Calculated values for crystals of space group Fm-3m, transverse speed of sound, maximum atomic spin moment and density of states near the Fermi level

Using PBEsol in the unnamed plane-wave code, we computed the transverse speed of sound, maximum atomic spin moment and density of states near the Fermi level of 9 crystals of space group Fm-3m. The table summarizes what came out.

```
crystal	transverse speed of sound (km/s)	max. spin moment of an atom (μB)	DOS within 0.2 eV of the Fermi level (states/eV per atom)
Ni7Au	2.88	0.701	1.7
Ba2FeBiO6	2.97	2.402	0.1
Ni7Cu	3.23	0.626	1.4
Ba2AlOsO6	3.50	1.101	0.3
Ba2RuSnO6	3.53	1.084	0.4
Ca2GaOsO6	3.58	1.066	0.3
Ba2TiRuO6	3.91	1.020	0.3
Sr2ScRuO6	4.02	1.308	0.3
KBaTi2O6	4.47	0.147	0.5
```

The largest maximum atomic spin moment in the table belongs to Ba2FeBiO6, and the smallest maximum atomic spin moment belongs to KBaTi2O6. Sorting by maximum atomic spin moment and by density of states near the Fermi level gives broadly opposite orders, since crystals with a larger maximum atomic spin moment tend to have a lower density of states near the Fermi level. A counterexample: Ni7Au (maximum atomic spin moment 0.701 μB, density of states near the Fermi level 1.7 states/eV per atom) and KBaTi2O6 (maximum atomic spin moment 0.147 μB, density of states near the Fermi level 0.5 states/eV per atom). The maximum atomic spin moment of Ni7Au is larger, yet its density of states near the Fermi level is higher.